This table collects PBE results for the formation energy and bulk modulus of 11 crystals of space group P3m1. I performed the calculations with VASP.

```
crystal,formation energy (eV/atom),bulk modulus (GPa)
Hg2TeSe,-0.16,37.12
GaInSb2,-0.11,39.60
AlIn2Sb2P,-0.14,46.17
In4As3P,-0.22,50.58
GaInAs2,-0.25,52.68
Ga2InAs3,-0.29,55.15
Si6GeSn5,0.15,57.37
GaInP2,-0.28,65.34
AlGa2As2P,-0.41,67.84
Ga3AsPN,-0.16,81.71
GaInN2,-0.11,138.62
```

The bulk modulus ranges from 37.12 GPa for Hg2TeSe to 138.62 GPa for GaInN2. Sorting the crystals by formation energy reveals no clear pattern in the bulk modulus.

These calculations do not show whether all of these crystals can be made, and some of them exist only on paper.